### Calculated gap between filled and empty levels and maximum atomic spin moment of point defects in crystals that contain oxygen

Here we summarize RPBE calculations in Quantum ESPRESSO 7.5 of the gap between filled and empty levels and maximum atomic spin moment for 12 point defects in crystals that contain oxygen. Structure relaxation had been done separately, with PBE.

```
crystal    crystal structure                                            defect  gap between filled and empty levels (eV)  max. spin moment of an atom (μB)
LaYNb2O8                  C2                         N-doped, cell of 24 atoms                                     0.812                              0.53
NaLuO2              I4_1/amd                        Pb-doped, cell of 32 atoms                                     0.610                              0.10
K2TaNbO6               Fm-3m                        Ru-doped, cell of 40 atoms                                     0.380                              1.40
KIO4                  I4_1/a                 Cu interstitial, cell of 25 atoms                                     0.359                              0.44
ZrO2                  P2_1/c                                           12.5% N                                     0.358                              0.57
Zr3HfO8                I-42m                                          16.7% Bi                                     0.093                              0.13
Y2TaNbO8                  C2  Nb-on-Y antisite (site 2 of 2), cell of 24 atoms                                     0.073                              0.97
Al3GaO6                   Cm        Al vacancy (site 1 of 3), cell of 29 atoms                                     0.032                              0.64
KNa2AuO2                Pnnm                       K vacancy, cell of 23 atoms                                     0.000                              0.13
K3Ta2NbO9              P-3m1                      Ta vacancy, cell of 29 atoms                                     0.000                              0.87
SrTiO3      cubic perovskite                      Sr vacancy, cell of 39 atoms                                     0.000                              0.00
MgZnGeO4                C2/m                                           12.5% N                                     0.000                              0.41
```

- Of all the crystals listed, Ru-doped K2TaNbO6 has the largest maximum atomic spin moment (1.40 μB) and the Sr vacancy in SrTiO3 the smallest (0.00 μB).
- In this table there is no clear relation between the gap between filled and empty levels and the maximum atomic spin moment.
- Taking only the 3 crystals that contain tantalum, the mean maximum atomic spin moment is 1.08 μB. The remaining crystals average 0.33 μB.